Point defects in crystals that contain boron compared by defect formation energy and outward shift of the neighbours

The table lists defect formation energy and outward shift of the neighbours for 14 point defects in crystals that contain boron, all calculated at the MACE-MPA-0 level with MACE.

```
crystal   crystal structure                                                                        defect  defect formation energy (eV)  mean outward shift of neighbours (Å)
B3AsP2                 P3m1                                     P vacancy (site 1 of 2), cell of 23 atoms                          3.86                                  0.41
B2PN                   P3m1                                             P-on-N antisite, cell of 36 atoms                          1.08                                  0.23
AlGaB2P4               P3m1                              Al-on-B antisite (site 1 of 2), cell of 32 atoms                         −0.71                                  0.22
AlBN2                   R3m                                            Al-on-B antisite, cell of 28 atoms                         −1.21                                  0.21
B4C                    R-3m                                     C vacancy (2-fold site), cell of 29 atoms                          0.46                                  0.20
InBO3                  R-3c                                                  In vacancy, cell of 39 atoms                          8.58                                  0.13
AlB2N3                   Cm                                     N vacancy (next to 2 B), cell of 29 atoms                          4.91                                  0.13
ScTaB4                 Pmmm  Sc-on-Ta antisite, −1.5% biaxial strain in the (001) plane, cell of 24 atoms                         −0.11                                  0.01
Ni2B                 I4/mcm                                                   B vacancy, cell of 23 atoms                          0.29                                 −0.01
B6P                    R-3m                             B vacancy (next to 5 B and 1 P), cell of 27 atoms                          2.14                                 −0.02
B3P2N                  Imm2                                             B-on-P antisite, cell of 30 atoms                          1.86                                 −0.13
AlGaB2N4               P3m1                                            B-on-Ga antisite, cell of 32 atoms                         −1.63                                 −0.23
BPO4                    I-4                                                   P vacancy, cell of 29 atoms                         12.01                                 −0.27
GaBAs2                  R3m                                                  Ga vacancy, cell of 27 atoms                          0.98                                 −0.32
```

No clear relation between outward shift of the neighbours and defect formation energy shows up in this table. Averaged over the 3 crystals that contain gallium, the outward shift of the neighbours is −0.11 Å, against 0.08 Å for the rest.

All defects here are neutral, and energies refer to atoms exchanged with the pure elements.